## Effective hole mass, minimum direct gap and effective electron mass for a set of crystals that contain oxygen

Listed below are 12 crystals that contain oxygen with their effective hole mass, minimum direct gap and effective electron mass. These are calculated values, obtained with PBE+D3(BJ) in GPAW. All structures had first been relaxed with PBEsol, and the calculations were made on those. The column for mean atomic mass requires no calculation, since it follows from the formula.

```
crystal    structure  hole mass (mₑ)  minimum direct gap (eV)  mean atomic mass (u)  electron mass (mₑ)
LiBO2         P2_1/c             2.2                      5.7                    12                0.63
Mg2GeH2O5       Imm2             5.9                      4.0                    20                0.45
Si3SnO8          R3m             2.2                      3.2                    28                0.76
AlGaO3            Cm             3.8                      3.4                    29                0.32
CdGeH2O4          Pm             1.5                      1.5                    31                0.26
Al2GeSnO6         R3             1.6                      1.9                    34                0.69
LiCu3O2         R-3m             0.5                      1.3                    38                1.15
NaCu3O2         R-3m             0.8                      1.3                    41                2.89
GaInO3           R-3             1.7                      1.9                    47                0.18
SrSb2O6        P-31m             3.7                      3.4                    47                0.41
Cu3AgO2         R-3m             0.5                      0.8                    55                1.13
Cu3AuO2         R-3m             0.8                      0.4                    70                1.05
```

Crystals with a larger effective hole mass tend, on the whole, to have a larger minimum direct gap as well. This does not hold for AlGaO3 and LiBO2. The effective hole mass of AlGaO3 is larger, at 3.8 mₑ against 2.2 mₑ, but its minimum direct gap is smaller, at 3.4 eV against 5.7 eV. Averaged over the 4 crystals that contain copper, the minimum direct gap is 1.0 eV. For the remaining crystals it is 3.1 eV.